Computed volume per atom and formation energy of crystals that contain zirconium

We calculated the volume per atom and formation energy of 12 crystals that contain zirconium with PET-OMat-S, using UPET, and the results are collected in the table. The mean atomic mass in the table is taken from the formula rather than from the calculations.

```
crystal            mean atomic mass (u)  volume per atom (Å³)  formation energy (eV/atom)
Zr3Cd2Ag3 (Pmm2)                    103                20.666                      0.0444
ZrTaCu2 (Pmma)                      100                16.266                      0.0311
SrZrC4 (C2/m)                        38                14.219                     −0.0245
Zr2VMn4W (R-3m)                      80                14.281                     −0.0913
Zr4CoIr7 (C2/m)                     147                16.630                     −0.6690
ZrIr3 (P6_3/mmc)                    167                15.817                     −0.7043
Zr2VPd3Si3 (Amm2)                    71                15.823                     −0.7983
Zr3Hf5Si8 (C2)                       87                17.351                     −0.8617
ZrHfAs3Se (P4mm)                     96                19.500                     −0.8867
ZrRuP (Pnma)                         74                15.387                     −1.1361
ZrHfN (Pmn2_1)                       95                15.846                     −1.3033
ZrTiN2 (C2/m)                        42                10.965                     −1.7530
```

There is a tendency here: where the volume per atom is larger, the mean atomic mass is mostly higher as well. The tendency does not always hold. For Zr3Hf5Si8 the volume per atom is 17.351 Å³, for ZrIr3 it is 15.817 Å³. The mean atomic mass of Zr3Hf5Si8 is 87 u, which is lower than the 167 u of ZrIr3. It should be said that such calculations cannot tell us whether each of these crystals can actually be made. Some are known only on paper.